I ran PBEsol calculations in the unnamed plane-wave code for 14 crystals of space group P6_3/mmc that contain nitrogen, and the table collects the resulting lattice parameter a and Young's modulus.

```
crystal,a (Å),Young's modulus (GPa)
SrCuN,3.6312,128.7
CaCuN,3.5395,136.6
YN,3.9894,139.5
Zr2RuN,3.1694,224.2
V2InN,2.9899,234.5
Hf2InN,3.2129,240.8
Hf2AlN,3.1670,279.6
Ti2SiN,2.9498,307.0
AlN,3.3015,309.3
Ti3GaN2,2.9825,321.3
HfNbN2,3.0617,370.7
MgWN2,2.9025,496.3
TaN,2.9069,567.7
TaMoN2,2.8794,637.3
```

Looking at the Young's modulus, the range runs from 128.7 GPa for SrCuN up to 637.3 GPa for TaMoN2. In most cases, a crystal whose Young's modulus is higher has a lattice parameter a that is smaller. AlN goes against this. Its Young's modulus is higher than that of V2InN (309.3 GPa against 234.5 GPa), yet its lattice parameter a is larger (3.3015 Å against 2.9899 Å).